**Table of minimum direct gaps for crystals that contain tin**

The following minimum direct gaps of 19 crystals that contain tin were calculated with PySCF at the PBE level. The formula alone fixes the mean atomic mass, so this column is not a computed result. Not every crystal listed here has necessarily been made. Some are known only from calculations, which cannot show whether synthesis is possible.

| crystal | structure | minimum direct gap (eV) | mean atomic mass (u) |
|---|---|---|---|
| K2SnBr6 | P4/mnc | 1.47 | 75.15 |
| Ca2ZrSnO6 | P4/mmm | 2.86 | 38.61 |
| SnPb2S3 | P2_1/m | 0.20 | 104.88 |
| TiSnPb2O6 | R3m | 2.50 | 67.70 |
| GeSnN2 | Ima2 | 1.59 | 54.84 |
| ZrGeSn2O8 | Pmm2 | 0.64 | 44.11 |
| TiSnPb2O6 | P4mm | 1.97 | 67.70 |
| SnS2 | Fd-3m | 1.26 | 60.94 |
| SnPbO3 | cubic perovskite | 1.66 | 74.78 |
| TiSnPb2O6 | Pmm2 | 1.76 | 67.70 |
| SnPbO3 | P4mm | 1.53 | 74.78 |
| TiSnPb2O6 | Amm2 | 1.86 | 67.70 |
| CsSnBr3 | cubic perovskite | 0.61 | 98.27 |
| PbSnS3 | Pnma | 1.06 | 84.42 |
| Ba2TiSnO6 | Amm2 | 2.21 | 53.72 |
| Rb2SnF6 | P-3m1 | 5.23 | 44.85 |
| HfSnO4 | P-4m2 | 1.79 | 60.20 |
| GeSn2Te3 | P-3m1 | 0.17 | 115.47 |
| Sr2HfSnO6 | Fm-3m | 3.73 | 56.84 |

Among these crystals, the largest minimum direct gap belongs to Rb2SnF6 and the smallest minimum direct gap to GeSn2Te3. The minimum direct gap tends to run against the mean atomic mass: a higher mean atomic mass usually comes with a smaller minimum direct gap. The tendency does not hold for TiSnPb2O6 (R3m) and ZrGeSn2O8. With a higher mean atomic mass (67.70 u against 44.11 u), TiSnPb2O6 (R3m) still has a larger minimum direct gap (2.50 eV against 0.64 eV). The comparison of TiSnPb2O6 (P4mm) with GeSnN2 gives one more exception. Although TiSnPb2O6 (P4mm) has the higher mean atomic mass of the two, 67.70 u against 54.84 u, its minimum direct gap of 1.97 eV is larger than the 1.59 eV found for GeSnN2. For the 3 crystals that contain germanium, the mean minimum direct gap comes to 0.80 eV, while the other crystals give 1.98 eV.